### Crystals of space group P2/m, calculated density and mean nearest-neighbour distance

The following values of density and mean nearest-neighbour distance were calculated for 9 crystals of space group P2/m with r2SCAN+D3(BJ), using VASP. The mean atomic mass is derived from the formula of each crystal and is not a calculated quantity.

| crystal | mean atomic mass (u) | density (g/cm³) | mean nearest-neighbour distance (Å) |
|---|---|---|---|
| Zr3TaTe8 | 123 | 6.9 | 2.859 |
| GaCuI4 | 107 | 5.7 | 2.795 |
| Sn2Se3S | 84 | 5.5 | 2.649 |
| TiSn3Se8 | 86 | 5.6 | 2.639 |
| PtSnSe4 | 105 | 7.4 | 2.552 |
| Hf3NbS8 | 74 | 5.7 | 2.511 |
| HfTiS4 | 59 | 4.8 | 2.452 |
| ZrSiS4 | 41 | 3.3 | 2.383 |
| ZrSi3S8 | 36 | 3.1 | 2.344 |

Where the density is higher, the mean atomic mass is usually higher as well. Hf3NbS8 and TiSn3Se8 run against this tendency: Hf3NbS8 has the higher density (5.7 g/cm³ against 5.6 g/cm³), yet its mean atomic mass is lower (74 u against 86 u). The density follows from the mean atomic mass and the volume per atom: mass in u divided by volume in Å³, times 1.6605, gives g/cm³. PtSnSe4 shows the highest density, 7.4 g/cm³, while ZrSi3S8 shows the lowest density, 3.1 g/cm³.